### Ionisation energy, electron affinity and band gap across films with (001) faces, as calculated

Each of the 9 films with (001) faces in this table has its ionisation energy, electron affinity and band gap from a PBEsol calculation run in VASP.

| crystal | crystal structure | film | ionisation energy (eV) | electron affinity (eV) | band gap (eV) |
|---|---|---|---|---|---|
| TaCuS3(001) | Pnma | 11.7 Å | 5.52 | 5.17 | 0.35 |
| TiO2(001) | I4_1/amd | 19.1 Å | 6.24 | 4.87 | 1.37 |
| Zr3Si3Se4O8(001) | – | 8 Å, Se at the surface | 4.77 | 4.50 | 0.28 |
| Si(001) | C2/m | 7.9 Å, H-capped | 4.97 | 4.02 | 0.96 |
| MgGeO3(001) | C2/c | 10.2 Å | 6.35 | 3.77 | 2.58 |
| Cu4Ag2S3(001) | – | 8 Å, Ag at the surface | 4.01 | 3.38 | 0.63 |
| NaAgCl2(001) | – | 11 Å, Na at the surface | 4.61 | 2.93 | 1.68 |
| ZrO2(001) | I4_1/amd | 13.3 Å | 5.97 | 2.87 | 3.10 |
| BaO2(001) | I4/mmm | 3.4 Å | 4.21 | 1.76 | 2.44 |

Crystals with a larger band gap tend to have a smaller electron affinity. TiO2(001) and Cu4Ag2S3(001) do not fit the pattern. The band gap of TiO2(001), 1.37 eV, is larger than that of Cu4Ag2S3(001), 0.63 eV, but its electron affinity is larger: 4.87 eV versus 3.38 eV. A mean band gap of 1.95 eV for the 5 crystals that contain oxygen stands against 0.91 eV for all the others. Zr3Si3Se4O8(001) has the smallest band gap in the set, 0.28 eV, while that of ZrO2(001) is the largest, at 3.10 eV.